**Crystals that contain titanium: elastic constant C44, Drude plasma energy and c-axis product of resistivity and mean free path**

Calculations with PBE, carried out in VASP, provide the elastic constant C44, Drude plasma energy and c-axis product of resistivity and mean free path of the 9 crystals that contain titanium listed in the table below.

```
crystal  structure  C44 (GPa)  Drude plasma energy (eV)  c-axis product of resistivity and mean free path (×10⁻¹⁶ Ω m²)
ZrTiN2      P4/mmm      135.2                     7.561                                                             6.4
TiVC2       P4/mmm      185.5                     4.916                                                             8.2
TiTaRu2     P4/mmm       88.0                     4.545                                                             8.3
TiAl        P4/mmm      112.2                     4.835                                                            10.5
TiNbRu2     P4/mmm       85.4                     4.691                                                            11.2
TiAl3       I4/mmm       91.9                     4.203                                                            14.9
TiTaCo2     P4/mmm       76.9                     4.507                                                            16.4
HfTi2N3     I4/mmm      138.9                     6.511                                                            22.5
TiAlN2       P-4m2       97.9                     3.724                                                            24.6
```

Among these crystals, the elastic constant C44 is highest for TiVC2 (185.5 GPa) and lowest for TiTaCo2 (76.9 GPa). Crystals with a higher elastic constant C44 tend to have a higher Drude plasma energy as well, although the relation is not strict. Compared with TiNbRu2, TiAlN2 has the higher elastic constant C44 (97.9 GPa against 85.4 GPa) and nevertheless the lower Drude plasma energy (3.724 eV against 4.691 eV), contrary to the tendency. A further exception is found for TiVC2 and ZrTiN2. Although TiVC2 has the higher elastic constant C44 (185.5 GPa against 135.2 GPa), its Drude plasma energy of 4.916 eV is lower than that of ZrTiN2, which is 7.561 eV.